Listed below are 15 crystals of two elements together with their density, orbital moment of the most magnetic element and volume per atom, as calculated with LDA in the unnamed plane-wave code. It should be kept in mind that the mean atomic mass follows from the formula alone and is not a computed result.

```
crystal	density (g/cm³)	orbital moment of the most magnetic element (μB)	mean atomic mass (u)	volume per atom (Å³)
CrPt3 (Cu3Au type)	18.795	0.1031	159.31	14.1
MnIr (P4/mmm)	16.764	0.0391	123.58	12.2
AlFe3 (Fm-3m)	7.450	0.0378	48.63	10.8
AlFe7 (I4/mmm)	8.211	0.0374	52.24	10.6
CoPt2 (I4/mmm)	18.634	0.0357	149.70	13.3
Al3Fe5 (Cmmm)	6.931	0.0237	45.02	10.8
Mn4N (Pm-3m)	8.040	0.0170	46.75	9.7
MnNi (CsCl type)	8.341	0.0137	56.82	11.3
CrPd3 (Cu3Au type)	11.296	0.0117	92.81	13.6
Mn3Ge (P6_3/mmc)	8.925	0.0116	59.36	11.0
NiPt2 (I4/mmm)	18.783	0.0113	149.62	13.2
CoPt7 (Fm-3m)	20.665	0.0069	178.06	14.3
MnB2 (P6/mmm)	5.907	0.0066	25.52	7.2
Mn3Sn (P6_3/mmc)	9.230	0.0062	70.88	12.8
MnN (I4/mmm)	7.103	-0.0021	34.47	8.1
```

The orbital moment of the most magnetic element does not follow the mean atomic mass in any recognisable way across this set. The orbital moment of the most magnetic element spans a range from -0.0021 μB for MnN to 0.1031 μB for CrPt3.